Calculated median optical transition energies of crystals of two elements

The table holds median optical transition energies for 6 crystals of two elements. The values come from HSE06+BSE calculations run in VASP. All calculations use structures relaxed earlier with r2SCAN+rVV10. Mean atomic mass comes from the formula alone, not from the calculations.

```
crystal,structure,mean atomic mass (u),median optical transition energy (eV)
PbS,Cmcm,119.6,3.22
WSe2,P6_3/mmc,113.9,3.91
PbO,Pbcm,111.6,4.61
SnSe,Pnma,98.8,2.87
Sn2O3,R-3,57.1,5.17
Ge2O3,R-3,38.7,6.72
```

The highest median optical transition energy in the table belongs to Ge2O3 (6.72 eV), the lowest to SnSe (2.87 eV). On the whole, as mean atomic mass rises, median optical transition energy falls, with some departures. An exception: WSe2, with mean atomic mass 113.9 u, has a median optical transition energy of 3.91 eV, while SnSe, with mean atomic mass 98.8 u, has 2.87 eV. So WSe2 has the higher mean atomic mass, but its median optical transition energy is higher. Averaged over the 3 crystals that contain oxygen, the median optical transition energy is 5.50 eV. For the remaining crystals it is 3.33 eV.